## Work function and mean nearest-neighbour distance of films with (001) faces

Calculations with PBE, run in the unnamed code, supply the work function and mean nearest-neighbour distance of the 16 films with (001) faces in the table.

| crystal | crystal structure | film | work function (eV) | mean nearest-neighbour distance (Å) |
|---|---|---|---|---|
| Te(001) | – | 10 Å, Te at the surface | 4.4 | 3.051 |
| W(001) | bcc | 11.1 Å | 4.1 | 2.696 |
| MoGe2(001) | – | 12 Å, Ge at the surface | 4.4 | 2.682 |
| WMo(001) | Imma | 9.0 Å | 4.7 | 2.676 |
| Cu2Sb(001) | P4/nmm | 18.4 Å | 4.4 | 2.610 |
| Al6Cu4Ag2Pt3(001) | – | 13 Å, Ag at the surface | 3.7 | 2.562 |
| Ni3Te2(001) | P2_1/m | 15.2 Å | 4.6 | 2.513 |
| AlCu(001) | C2/m | 13.0 Å | 4.4 | 2.489 |
| TiNiCu2(001) | – | 12 Å, Ni at the surface | 4.6 | 2.473 |
| NbPS(001) | Immm | 18.0 Å | 5.1 | 2.469 |
| Fe3Ni2(001) | C2/m | 16.5 Å | 4.6 | 2.463 |
| Fe(001) | bcc | 9.9 Å | 3.9 | 2.442 |
| NbC(001) | rock salt | 13.5 Å | 3.6 | 2.184 |
| Ti2N(001) | rutile | 7.6 Å | 3.2 | 2.007 |
| IrWO4(001) | P2_1/c | 10.4 Å | 5.1 | 1.907 |
| VO2(001) | rutile | 5.7 Å | 4.8 | 1.777 |

Knowing the work function of a crystal here tells little about its mean nearest-neighbour distance.